Results for point defects in crystals that contain silicon: maximum shift of a host atom and outward shift of the neighbours

The table lists the maximum shift of a host atom and outward shift of the neighbours of 10 point defects in crystals that contain silicon, calculated with PET-MAD-S 1.6 in UPET.

```
crystal,crystal structure,defect,max. shift of a host atom (Å),mean outward shift of neighbours (Å)
Cr3Si,Pm-3n,"Si vacancy, cell of 31 atoms",0.046,-0.046
Si7Sn,Pm,"Si-on-Sn antisite, −1% biaxial strain in the (001) plane, cell of 32 atoms",0.182,-0.178
Si5C,I-4m2,"Si vacancy (site 1 of 3), cell of 29 atoms",0.505,-0.331
SiGe,Pmma,"Si vacancy, cell of 31 atoms",0.397,-0.318
Si5Ge2C3,P3m1,"Si-on-C antisite (site 2 of 3), cell of 30 atoms",0.493,0.283
Si2Ge9Sn,P3m1,"Sn-on-Si antisite (site 1 of 2), cell of 36 atoms",0.186,0.178
SiC,R3m,"Si vacancy (site 3 of 5), cell of 39 atoms",0.244,0.217
WMoSi2Ge2,P4mm,"W vacancy, cell of 23 atoms",0.068,-0.023
WSi4C5,R3m,"Si vacancy (site 2 of 4), cell of 39 atoms",0.242,0.216
HfPdSi,Pnma,"Hf vacancy, cell of 23 atoms",0.078,-0.022
```

Of all entries, the Si vacancy in Si5C has the largest maximum shift of a host atom, at 0.505 Å, and the Si vacancy in Cr3Si the smallest, at 0.046 Å. In this table, the maximum shift of a host atom does not follow the outward shift of the neighbours in any clear way. A mean maximum shift of a host atom of 0.371 Å is obtained for the 4 crystals that contain carbon, compared with 0.160 Å for the others.